This table collects calculated density, Young's modulus and volume per atom for 15 crystals that contain gallium, obtained with SevenNet-l3i5 in SevenNet 0.13.0.

| crystal | density (g/cm³) | Young's modulus (GPa) | volume per atom (Å³) |
|---|---|---|---|
| Mn2GaB2 (Cmmm) | 7.2 | 232 | 9.33 |
| MgGa4CdO8 (F-43m) | 5.6 | 155 | 11.41 |
| Zn3Al2GaIn3O12 (Cm) | 5.7 | 155 | 11.81 |
| Zn3AlGa2In3O12 (Cm) | 5.9 | 151 | 11.98 |
| Lu2AlGaO6 (Cm) | 7.5 | 148 | 12.03 |
| LuGaO3 (P6_3cm) | 8.1 | 205 | 12.05 |
| GaInCu2O4 (P-3m1) | 6.1 | 118 | 12.74 |
| La2ScGaO6 (C2/m) | 6.3 | 173 | 12.84 |
| Ga2Co3Sn2 (Cm) | 8.1 | 105 | 16.28 |
| GaP (rock salt) | 5.0 | 107 | 16.61 |
| LiVGaS4 (Imma) | 3.2 | 48 | 18.73 |
| Ga3In3TeSe5 (Pm) | 5.9 | 49 | 25.23 |
| AlGaInAs3 (Cm) | 4.7 | 71 | 25.61 |
| Ba3Sr3GaBiO2 (P-4m2) | 5.2 | 36 | 31.37 |
| GaIn5Sb5P (Cm) | 5.3 | 41 | 33.63 |

- Among these crystals, the Young's modulus is highest for Mn2GaB2 (232 GPa) and lowest for Ba3Sr3GaBiO2 (36 GPa).
- The Young's modulus and the volume per atom tend to move in opposite directions: a higher Young's modulus usually goes with a smaller volume per atom.
- La2ScGaO6 and Zn3AlGa2In3O12 break the pattern. The Young's modulus is 173 GPa for La2ScGaO6 and 151 GPa for Zn3AlGa2In3O12, yet the volume per atom of La2ScGaO6, 12.84 Å³, is larger than the 11.98 Å³ of Zn3AlGa2In3O12.